**Table of outward shift of the neighbours and maximum shift of a host atom for point defects in crystals that contain germanium**

The table below lists the outward shift of the neighbours and maximum shift of a host atom of 15 point defects in crystals that contain germanium, all calculated with PBEsol in GPAW.

```
crystal     crystal structure                                                                                                 defect  mean outward shift of neighbours (Å)  max. shift of a host atom (Å)
Al2Ga2PdGe                R3m                                                     Ga-on-Al antisite (10-fold site), cell of 24 atoms                                   0.0                           0.03
SiGe2                    P3m1  Si-on-Ge antisite (next to 3 Ge and 1 Si), +4.5% biaxial strain in the (0001) plane, cell of 24 atoms                                   0.0                           0.04
SiGe3                  P2_1/m               Si-on-Ge antisite (site 1 of 3), +2% biaxial strain in the (001) plane, cell of 32 atoms                                   0.0                           0.04
SiGe5N8                 F-43m                                                    N vacancy (next to 3 Ge and 1 Si), cell of 27 atoms                                   0.0                           0.07
GeP3                     R-3m                                                                     Ge-on-P antisite, cell of 32 atoms                                   0.1                           0.08
HfGeO4                 I4_1/a                                                                    Ge-on-Hf antisite, cell of 24 atoms                                   0.0                           0.19
HfGe2                    Cmcm                                                                           Hf vacancy, cell of 29 atoms                                  -0.1                           0.20
Ba3Ge4                   Cmmm                                                             Ba vacancy (site 2 of 5), cell of 27 atoms                                   0.0                           0.21
ZnGeP2                  I-42d                                                                           Ge vacancy, cell of 31 atoms                                  -0.2                           0.23
GeSb2Te4                    –                                                     Te vacancy (next to 6 Sb), sheet, cell of 27 atoms                                  -0.2                           0.39
Si5Ge3                   Amm2                                                             Si vacancy (site 1 of 4), cell of 31 atoms                                  -0.3                           0.41
SiGe15                     Pm                                                            Ge vacancy (site 1 of 15), cell of 31 atoms                                  -0.3                           0.45
SiGe7                     R3m                                                             Ge vacancy (site 3 of 7), cell of 31 atoms                                  -0.3                           0.48
Si2GeSn                  Pmm2                                  Sn vacancy, +1.5% biaxial strain in the (001) plane, cell of 31 atoms                                  -0.4                           0.58
Si5GeSn6                   Cm                                                             Si vacancy (site 1 of 5), cell of 23 atoms                                  -0.5                           1.99
```

As for the maximum shift of a host atom, the two ends of the range are marked by the Si vacancy in Si5GeSn6 with 1.99 Å and by the Ga-on-Al antisite in Al2Ga2PdGe with 0.03 Å. If you plot the outward shift of the neighbours against the maximum shift of a host atom, most points follow a falling trend, so a larger maximum shift of a host atom usually means a smaller outward shift of the neighbours. Not every pair follows the trend. Compare the Ge-on-P antisite in GeP3 and the Ga-on-Al antisite in Al2Ga2PdGe: the maximum shift of a host atom is 0.08 Å for the Ge-on-P antisite in GeP3 and 0.03 Å for the Ga-on-Al antisite in Al2Ga2PdGe, while the outward shift of the neighbours is 0.1 Å and 0.0 Å, so here the outward shift of the neighbours is larger for the crystal whose maximum shift of a host atom is larger.